**Band gap, ionisation energy and electron affinity of films with (111) faces**

This table gathers calculated band gap, ionisation energy and electron affinity for 8 films with (111) faces. The calculations were done in GPAW with HSE06@PBE. The geometries were not relaxed in this step, but earlier with LDA.

| crystal | crystal structure | film | band gap (eV) | ionisation energy (eV) | electron affinity (eV) |
|---|---|---|---|---|---|
| Ag2O(111) | – | 8 Å, O at the surface | 1.520 | 5.972 | 4.453 |
| Ag6SeO2(111) | – | 8 Å, Se at the surface | 1.952 | 6.092 | 4.139 |
| Ag6SO2(111) | – | 8 Å, S at the surface | 2.119 | 6.327 | 4.208 |
| K2Se(111) | antifluorite | 8.6 Å | 2.900 | 4.021 | 1.120 |
| K2S(111) | antifluorite | 8.3 Å | 3.015 | 3.980 | 0.966 |
| Cs2TeCl6(111) | Fm-3m | 17.4 Å | 3.248 | 6.433 | 3.185 |
| Cs2GeCl6(111) | Fm-3m | 22.8 Å | 3.439 | 7.491 | 4.052 |
| CaF2(111) | fluorite | 9.2 Å | 8.854 | 9.847 | 0.993 |

Of the crystals in the table, CaF2(111) has the largest band gap, at 8.854 eV, and Ag2O(111) has the smallest band gap, at 1.520 eV. The band gap and the electron affinity mostly move in opposite directions here. The tendency does not hold everywhere. Compare Cs2GeCl6(111) and K2Se(111): the band gap is 3.439 eV for Cs2GeCl6(111) and 2.900 eV for K2Se(111), while the electron affinity is 4.052 eV for Cs2GeCl6(111) and 1.120 eV for K2Se(111), so the electron affinity of Cs2GeCl6(111) is larger. Taking only the 3 crystals that contain oxygen, we get a mean band gap of 1.864 eV. The other crystals give 4.291 eV.